Density and mean nearest-neighbour distance in crystals of space group Pmc2_1

The density and mean nearest-neighbour distance of 14 crystals of space group Pmc2_1 were calculated with r2SCAN, using VASP, and are collected in the table. The column for mean atomic mass is derived from the formula and does not depend on the calculations.

| crystal | density (g/cm³) | mean atomic mass (u) | mean nearest-neighbour distance (Å) |
|---|---|---|---|
| Al2AsP | 3.1 | 40 | 2.3906 |
| ZnAlNO | 4.6 | 31 | 1.8636 |
| Ni2SiGe | 7.2 | 55 | 2.2921 |
| Pt2SiGe | 12.9 | 123 | 2.4315 |
| ZnGaNO | 5.8 | 41 | 1.9225 |
| ZnCdSe2 | 5.4 | 84 | 2.5054 |
| ZrIr2MoSi2 | 11.5 | 105 | 2.4851 |
| ZnSnN2 | 6.5 | 53 | 2.0491 |
| Nb3BC | 8.2 | 60 | 2.1774 |
| Cd2SeS | 5.1 | 84 | 2.5766 |
| VIrSi2 | 9.3 | 75 | 2.3432 |
| Pd2SiGe | 8.4 | 78 | 2.4583 |
| GaIr2Ge | 14.6 | 132 | 2.5079 |
| WSnO5 | 5.8 | 55 | 1.8534 |

A higher mean atomic mass generally goes with a larger mean nearest-neighbour distance in this set. Comparing WSnO5 with Al2AsP gives a counterexample. The mean atomic mass of WSnO5 (55 u) exceeds that of Al2AsP (40 u), while the mean nearest-neighbour distance of WSnO5 (1.8534 Å) is smaller than that of Al2AsP (2.3906 Å). The mean nearest-neighbour distance does not change monotonically along Ni2SiGe 2.2921 Å, Pd2SiGe 2.4583 Å, Pt2SiGe 2.4315 Å, although only one element is replaced by the next one down its group. The smallest mean nearest-neighbour distance in the table is that of WSnO5 (1.8534 Å), and the largest mean nearest-neighbour distance is that of Cd2SeS (2.5766 Å). These calculations do not settle whether all the crystals considered can be made, and several exist only on paper.